The values in the table below are the volume per atom, density and density of states near the Fermi level of 12 crystals that contain magnesium, calculated with PBE using VASP.

| crystal | volume per atom (Å³) | density (g/cm³) | DOS within 0.2 eV of the Fermi level (states/eV per atom) |
|---|---|---|---|
| Mg3B5C (Amm2) | 9.21 | 2.784 | 0.15 |
| MgVOs2C4 (P4mm) | 11.87 | 8.812 | 0.34 |
| Mg2Ni3N (R-3m) | 11.87 | 5.563 | 0.51 |
| MgAl4 (R-3m) | 17.61 | 2.494 | 0.43 |
| MgZn (Pmma) | 17.95 | 4.149 | 0.30 |
| Mg3Cu3P4 (P-43m) | 18.14 | 3.546 | 0.54 |
| MgAg2 (C2/c) | 18.19 | 7.303 | 0.27 |
| MgAg2 (C2/m) | 18.39 | 7.224 | 0.27 |
| Mg2Zn (P-6m2) | 20.04 | 3.148 | 0.37 |
| Mg2SnPCl3 (P4/mmm) | 23.76 | 3.041 | 0.11 |
| CaMgSn2 (P4/mmm) | 25.91 | 4.835 | 0.43 |
| Sr2MgReSe6 (Fm-3m) | 25.97 | 5.496 | 0.79 |

Sorting the table by density of states near the Fermi level does not bring the volume per atom into any recognisable order. Sr2MgReSe6 comes out with the highest density of states near the Fermi level in the table (0.79 states/eV per atom), and Mg2SnPCl3 with the lowest density of states near the Fermi level (0.11 states/eV per atom).

PBE usually gives volumes slightly larger than measured, and so densities that are slightly too low.